For 7 crystals of space group R3m, the band gap and effective electron mass shown below come from calculations with mBJ, run in VASP. Before these calculations, the crystal structures had been relaxed with HSE06.

```
crystal    band gap (eV)  electron mass (mₑ)
GePb3Te4           1.080                 0.2
Ge3PbTe4           0.817                 0.2
InGaZnO4           2.935                 0.3
KNbO3              3.326                 1.1
BaSrTi2O6          3.267                 1.5
RbNbO3             3.600                 1.7
BaTiO3             3.457                 2.4
```

By and large, the larger the effective electron mass, the larger the band gap. Not every pair fits. With an effective electron mass of 1.5 mₑ, BaSrTi2O6 is ahead of KNbO3 at 1.1 mₑ, but its band gap of 3.267 eV is smaller than the 3.326 eV of KNbO3.